Below are the maximum gap near the Fermi level, distance to the site's neighbours and change in volume per atom of 10 point defects in crystals that contain magnesium. Each value comes from a PBEsol calculation carried out in VASP.

```
crystal    crystal structure                                            defect  max. gap near the Fermi level (eV)  mean distance to neighbours (Å)  change in volume (%)
BaMg2Bi2               P-3m1                        Ge-doped, cell of 30 atoms                                 0.6                            2.750                −1.538
MgZnTe2                 P3m1  25% In, −0.8% biaxial strain in the (0001) plane                                 0.8                            2.905                 2.535
K2Mg2SbAs               C2/c                         S-doped, cell of 24 atoms                                 1.1                            2.624                 1.131
BaMg2P2                P-3m1                                            25% Rb                                 1.2                            3.308                 0.825
MgZnO2                 P-6m2                        Li-doped, cell of 32 atoms                                 1.3                            2.093                −1.124
MgCr2O4             I4_1/amd                        Ag-doped, cell of 28 atoms                                 1.3                            2.130                 2.200
Mg3Zn2O5              I4/mmm                        Bi-doped, cell of 50 atoms                                 1.7                            2.314                 4.821
Mg3TeSeS                Imm2                        Br-doped, cell of 30 atoms                                 1.7                            2.797                 2.790
MgAlInO4                 R3m                        Sn-doped, cell of 28 atoms                                 1.8                            2.066                 4.835
Mg2P2O7                 C2/m                                          16.7% Ge                                 5.0                            1.746                 2.721
```

On the whole, the maximum gap near the Fermi level is larger where the change in volume per atom is larger, although the rule is not strict. One exception is MgZnTe2 with 25% In, which has a larger change in volume per atom than Li-doped MgZnO2 (2.535 % against −1.124 %) but a smaller maximum gap near the Fermi level (0.8 eV against 1.3 eV). The comparison of Bi-doped Mg3Zn2O5 and Mg2P2O7 with 16.7% Ge gives one more exception, because Bi-doped Mg3Zn2O5 has the larger change in volume per atom (4.821 % against 2.721 %) and still a maximum gap near the Fermi level that is smaller, namely 1.7 eV for Bi-doped Mg3Zn2O5 compared with 5.0 eV for Mg2P2O7 with 16.7% Ge. Among these crystals, Ge-doped BaMg2Bi2 has the smallest change in volume per atom, −1.538 %, and Sn-doped MgAlInO4 the largest, 4.835 %.